Computed mean nearest-neighbour distance, elastic constant C44 and bulk modulus for crystals of three elements

Using UPET, I obtained the mean nearest-neighbour distance, elastic constant C44 and bulk modulus of 14 crystals of three elements at the PET-MAD-S 1.6 level. These calculated values are listed in the table. The mean atomic mass follows from the formula and does not depend on the calculations.

| crystal | structure | mean nearest-neighbour distance (Å) | C44 (GPa) | mean atomic mass (u) | bulk modulus (GPa) |
|---|---|---|---|---|---|
| SrHgBr3 | R3c | 3.0263 | 10 | 105.6 | 25.51 |
| VSiC2 | R3m | 1.9049 | 80 | 25.8 | 220.14 |
| LiGaF4 | P-43m | 1.7905 | 33 | 25.4 | 48.86 |
| Ta3MoC2 | P3m1 | 2.1664 | 80 | 110.5 | 244.37 |
| K5Sr2Sb3 | I4/mmm | 3.5473 | 11 | 73.6 | 17.52 |
| CsHgF3 | cubic perovskite | 2.4831 | 14 | 78.1 | 57.71 |
| LaYSb2 | P4/mmm | 3.1941 | 20 | 117.8 | 56.12 |
| Zr5CN4 | R-3m | 2.2982 | 169 | 52.4 | 213.65 |
| K2AlF5 | P4/mmm | 2.0474 | 16 | 25.0 | 36.15 |
| CdPbTe2 | R-3m | 3.1135 | 21 | 143.7 | 43.42 |
| TaW2N3 | R32 | 2.1948 | 127 | 98.4 | 311.54 |
| Ti2N2O | I4/mmm | 1.8876 | 29 | 27.9 | 161.68 |
| Lu4Bi3P | Pm-3m | 3.0037 | 25 | 169.7 | 62.96 |
| MoSn3S8 | R-3m | 2.4955 | 26 | 59.0 | 40.95 |

- At 169 GPa, the elastic constant C44 of Zr5CN4 is the highest in the table. The lowest elastic constant C44, 10 GPa, belongs to SrHgBr3.
- Crystals with a higher bulk modulus tend to have a higher elastic constant C44 as well, although the trend is not strict.
- The trend breaks down for CsHgF3 relative to MoSn3S8. Its bulk modulus is higher, at 57.71 GPa against 40.95 GPa, but its elastic constant C44 is lower, at 14 GPa against 26 GPa.
- The comparison of Lu4Bi3P with LiGaF4 runs against the tendency too: the bulk modulus is higher for Lu4Bi3P (62.96 GPa) than for LiGaF4 (48.86 GPa), but the elastic constant C44 of Lu4Bi3P (25 GPa) is lower than the 33 GPa I calculate for LiGaF4.
- The mean elastic constant C44 is 110 GPa among the 3 crystals that contain carbon and 30 GPa among those that do not.